**Films that contain barium: minimum direct gap and ionisation energy**

The table lists the minimum direct gap and ionisation energy of 7 films that contain barium, as calculated with TPSS in VASP. The crystal structures were relaxed beforehand with PBEsol.

\begin{tabular}{lrrrr}
\hline
crystal & crystal structure & film & minimum direct gap (eV) & ionisation energy (eV) \\
\hline
BaSrZr2O6(100) & I-42m & 11.6 Å & 3.781 & 5.8 \\
BaCl2(10-10) & P-62m & 20.8 Å & 4.834 & 6.9 \\
BaSn2PbS4(010) & – & 12 Å, Pb at the surface & 1.925 & 4.9 \\
BaSe(001) & rock salt & 13.1 Å & 1.910 & 4.2 \\
BaSnPbO4(001) & – & 13 Å, Pb at the surface & 2.920 & 5.1 \\
Ba2SnO4(001) & – & 13 Å, Ba at the surface & 2.704 & 3.7 \\
BaSnS2(010) & – & 12 Å, Ba at the surface & 1.995 & 3.7 \\
\hline
\end{tabular}

For the 4 crystals that contain tin, the ionisation energy averages 4.3 eV, whereas the remaining crystals average 5.6 eV. Crystals with a higher ionisation energy tend to have a larger minimum direct gap as well. An exception is formed by BaSn2PbS4(010) and Ba2SnO4(001): the ionisation energy of BaSn2PbS4(010) (4.9 eV) is higher than that of Ba2SnO4(001) (3.7 eV), yet its minimum direct gap (1.925 eV) is smaller than that of Ba2SnO4(001) (2.704 eV).